**Worked example: change in volume per atom, substitution energy and distance to the site's neighbours of point defects in crystals that contain nitrogen**

The change in volume per atom, substitution energy and distance to the site's neighbours of 18 point defects in crystals that contain nitrogen were calculated with SevenNet-l3i5. The program was SevenNet. The results are in the table.

```json
[
  {"crystal": "Si3N4", "crystal structure": "P6_3/m", "defect": "O-doped, cell of 42 atoms", "change in volume (%)": 0.0, "substitution energy (eV)": -1.604, "mean distance to neighbours (Å)": 1.8134},
  {"crystal": "AlN", "crystal structure": "P6_3/mmc", "defect": "C-doped, cell of 48 atoms", "change in volume (%)": 0.8, "substitution energy (eV)": 3.383, "mean distance to neighbours (Å)": 1.9563},
  {"crystal": "Ge3N4", "crystal structure": "P31c", "defect": "Nb-doped, cell of 28 atoms", "change in volume (%)": 2.9, "substitution energy (eV)": -0.427, "mean distance to neighbours (Å)": 1.9795},
  {"crystal": "AlIn3N4", "crystal structure": "P-43m", "defect": "Fe-doped, cell of 32 atoms", "change in volume (%)": 0.8, "substitution energy (eV)": 3.815, "mean distance to neighbours (Å)": 1.9801},
  {"crystal": "YGa2N3", "crystal structure": "P3m1", "defect": "Mn-doped, cell of 24 atoms", "change in volume (%)": 0.3, "substitution energy (eV)": 0.984, "mean distance to neighbours (Å)": 2.0414},
  {"crystal": "TiN", "crystal structure": "rock salt", "defect": "V-doped, cell of 32 atoms", "change in volume (%)": -0.7, "substitution energy (eV)": 1.673, "mean distance to neighbours (Å)": 2.1015},
  {"crystal": "InN", "crystal structure": "wurtzite", "defect": "C-doped, −1.5% biaxial strain in the (0001) plane, cell of 36 atoms", "change in volume (%)": 0.1, "substitution energy (eV)": 2.285, "mean distance to neighbours (Å)": 2.1318},
  {"crystal": "TaNbN2", "crystal structure": "Imm2", "defect": "Ti-doped, cell of 36 atoms", "change in volume (%)": -0.4, "substitution energy (eV)": -0.822, "mean distance to neighbours (Å)": 2.2264},
  {"crystal": "ZrHfTiN3", "crystal structure": "Imm2", "defect": "C-doped, cell of 30 atoms", "change in volume (%)": 0.5, "substitution energy (eV)": 1.371, "mean distance to neighbours (Å)": 2.2318},
  {"crystal": "Ta2CN", "crystal structure": "Cmc2_1", "defect": "B-doped, cell of 32 atoms", "change in volume (%)": 0.7, "substitution energy (eV)": 2.442, "mean distance to neighbours (Å)": 2.2977},
  {"crystal": "Ti4C3N", "crystal structure": "Pm-3m", "defect": "S-doped, cell of 32 atoms", "change in volume (%)": 2.1, "substitution energy (eV)": 0.659, "mean distance to neighbours (Å)": 2.3152},
  {"crystal": "ScTaN2", "crystal structure": "P6_3/mmc", "defect": "Sb-doped, cell of 32 atoms", "change in volume (%)": 2.0, "substitution energy (eV)": 7.202, "mean distance to neighbours (Å)": 2.3224},
  {"crystal": "Ta6CN2", "crystal structure": "P-31m", "defect": "S-doped, cell of 27 atoms", "change in volume (%)": 3.3, "substitution energy (eV)": 1.724, "mean distance to neighbours (Å)": 2.3603},
  {"crystal": "NbN", "crystal structure": "NiAs type", "defect": "Cl-doped, cell of 36 atoms", "change in volume (%)": 2.3, "substitution energy (eV)": 2.481, "mean distance to neighbours (Å)": 2.4234},
  {"crystal": "NbMoN2", "crystal structure": "P-3m1", "defect": "In-doped, cell of 32 atoms", "change in volume (%)": 1.6, "substitution energy (eV)": 0.658, "mean distance to neighbours (Å)": 2.4450},
  {"crystal": "Sc3InN4", "crystal structure": "Fmmm", "defect": "S-doped, cell of 32 atoms", "change in volume (%)": 3.3, "substitution energy (eV)": 0.685, "mean distance to neighbours (Å)": 2.4651},
  {"crystal": "Zr3HfN4", "crystal structure": "C2/m", "defect": "Se-doped, cell of 32 atoms", "change in volume (%)": 3.8, "substitution energy (eV)": 3.372, "mean distance to neighbours (Å)": 2.5210},
  {"crystal": "BaSrCa2N2Cl2", "crystal structure": "R3m", "defect": "Te-doped, cell of 32 atoms", "change in volume (%)": 3.0, "substitution energy (eV)": 2.264, "mean distance to neighbours (Å)": 3.1355}
]
```

The change in volume per atom ranges from −0.7 % for V-doped TiN to 3.8 % for Se-doped Zr3HfN4. There is a trend. A larger change in volume per atom tends to go with a larger distance to the site's neighbours. Compare Nb-doped Ge3N4 and B-doped Ta2CN. The change in volume per atom is larger for Nb-doped Ge3N4, 2.9 % against 0.7 %. Still, the distance to the site's neighbours of Nb-doped Ge3N4 is smaller, 1.9795 Å against 2.2977 Å. Each defect is neutral. Its energy assumes that atoms are exchanged with the pure elements.